# Results of a calculation of effective hole mass, formation energy and band gap for crystals that contain magnesium

The table below lists the effective hole mass, formation energy and band gap of 10 crystals that contain magnesium, all of which were calculated with PBEsol in GPAW.

```
crystal	hole mass (mₑ)	formation energy (eV/atom)	band gap (eV)
Mg3Te2Se (P-3m1)	0.316	-0.95	0.5
Ca2Mg4Se3S3 (P2/m)	0.432	-1.59	2.5
Mg5TeS4 (I4/m)	0.829	-1.31	2.1
K4MgAsP (R3m)	2.105	-0.36	0.5
Mg2Sn2SeS3 (Pm)	0.304	-0.88	0.3
Mg2TiO4 (P-3m1)	2.512	-2.84	4.4
MgTi2GeO6 (R3)	5.048	-2.61	1.5
MgAg2SiTe4 (I-4)	0.246	-0.23	0.8
Mg3Cd4HgSe4S4 (P3m1)	0.360	-0.81	1.2
MgS (rock salt)	0.485	-1.50	2.7
```

On the whole, the band gap is smaller where the formation energy is higher, even if not every pair of crystals follows this pattern. An exception to the trend appears when MgAg2SiTe4 is compared with Mg2Sn2SeS3. The formation energy of MgAg2SiTe4, −0.23 eV/atom, is higher than that of Mg2Sn2SeS3, −0.88 eV/atom, and still its band gap is larger, 0.8 eV against 0.3 eV. A second departure from this tendency appears for Mg3Cd4HgSe4S4 and Mg3Te2Se: although Mg3Cd4HgSe4S4 has the higher formation energy (−0.81 eV/atom against −0.95 eV/atom), its band gap of 1.2 eV is larger than the 0.5 eV found for Mg3Te2Se. Within the table, Mg2TiO4 has the largest band gap, at 4.4 eV, while Mg2Sn2SeS3 has the smallest, at 0.3 eV.